Computed volume per atom and degree of spin polarisation near the Fermi level of crystals of space group P-4m2

For 8 crystals of space group P-4m2, the table gives the volume per atom and degree of spin polarisation near the Fermi level. These values come from calculations with PBEsol, carried out in Quantum ESPRESSO.

| crystal | volume per atom (Å³) | degree of spin polarisation (%) |
|---|---|---|
| Mn2TeSe | 27.30 | 36.46 |
| La3Mn3Al2C2 | 19.14 | 16.42 |
| MnCoPd3Pt3 | 14.15 | 33.36 |
| Fe3Cu3Sb2 | 13.63 | 52.57 |
| Mn4Co2SiGe | 10.98 | 97.64 |
| Fe2Co3Ni3 | 10.57 | 58.28 |
| Co4Ni3Cu | 10.50 | 71.80 |
| TiNbO4 | 10.06 | 84.46 |

Of all the crystals listed, Mn2TeSe has the largest volume per atom (27.30 Å³) and TiNbO4 the smallest (10.06 Å³). As a rule, though not a strict one, the crystals with a higher degree of spin polarisation near the Fermi level are those with a smaller volume per atom. Mn4Co2SiGe does not fit this tendency: its degree of spin polarisation near the Fermi level is higher than that of Co4Ni3Cu (97.64 % against 71.80 %), yet its volume per atom is larger (10.98 Å³ against 10.50 Å³). Grouping by whether they contain manganese, we find a mean volume per atom of 17.89 Å³ for the 4 that do and 11.19 Å³ for those that do not.